Table of effective electron mass and effective hole mass for crystals of four elements

This entry gives the calculated effective electron mass and effective hole mass for 8 crystals of four elements, obtained with r2SCAN in VASP 6.6.1. A separate method, PBE, supplies the relaxed crystal structures used here. Unlike the other columns, the mean atomic mass follows directly from the formula, not from the calculations.

```
crystal,electron mass (mₑ),mean atomic mass (u),hole mass (mₑ)
LaLu2SbO6 (R32),0.6,70.66,2.0
Ba4SnPbO8 (P2/m),0.5,71.66,1.7
Ti2AgSbO6 (R3),1.4,42.14,1.5
SrLuGaO4 (I4mm),0.4,56.62,1.5
Li3SbAs2O6 (C2/m),0.4,32.37,1.4
YSc2Al2N5 (R3m),0.3,30.28,0.4
AlIn4As2P3 (R3m),0.1,72.90,0.2
SiGe3Pb4C8 (I-4m2),0.1,73.18,0.2
```

The mean effective hole mass is 1.6 mₑ for the 5 crystals that contain oxygen and 0.3 mₑ for all other entries. A larger effective hole mass generally goes along with a larger effective electron mass in this table, although the trend is not strict. Against the trend, the effective electron mass of Ba4SnPbO8 is smaller than that of Ti2AgSbO6, 0.5 mₑ against 1.4 mₑ, although its effective hole mass is larger, 1.7 mₑ against 1.5 mₑ.

The calculations leave open whether all of these crystals can be made, and some of them exist only on paper.